**Computed shear modulus and mean nearest-neighbour distance for crystals that contain niobium**

For 14 crystals that contain niobium, the shear modulus and mean nearest-neighbour distance given in the table were obtained from MACE-MPA-0 calculations performed with MACE.

| crystal | structure | shear modulus (GPa) | mean nearest-neighbour distance (Å) |
|---|---|---|---|
| NbAlTe2 | P-3m1 | 25.2 | 2.90 |
| Hf3NbO8 | Cmmm | 105.5 | 2.18 |
| Ta3Nb4C7 | C2/m | 195.4 | 2.23 |
| HfNbSi2Ge2 | C2 | 102.7 | 2.66 |
| Ta4NbVC2N4 | P3m1 | 110.9 | 2.20 |
| NbIrRu2O8 | Imm2 | 61.8 | 1.99 |
| NbAlPb2O6 | P4/mmm | 91.2 | 2.12 |
| HfTaNbC3 | P3m1 | 208.6 | 2.25 |
| NbCr3N4 | P4/mmm | 53.5 | 2.04 |
| K3NbAg6P2S12 | I222 | 10.8 | 2.38 |
| TaNbO4 | Pmn2_1 | 68.5 | 1.99 |
| Ti7NbC4 | R3m | 57.2 | 2.11 |
| Ta3Nb3Pb2 | Pmm2 | 59.3 | 2.74 |
| LaNbSn2O6 | C2/m | 37.6 | 2.11 |

No systematic connection between the shear modulus and the mean nearest-neighbour distance is apparent in these data. The highest shear modulus in the table is found for HfTaNbC3, at 208.6 GPa, and the lowest for K3NbAg6P2S12, at 10.8 GPa.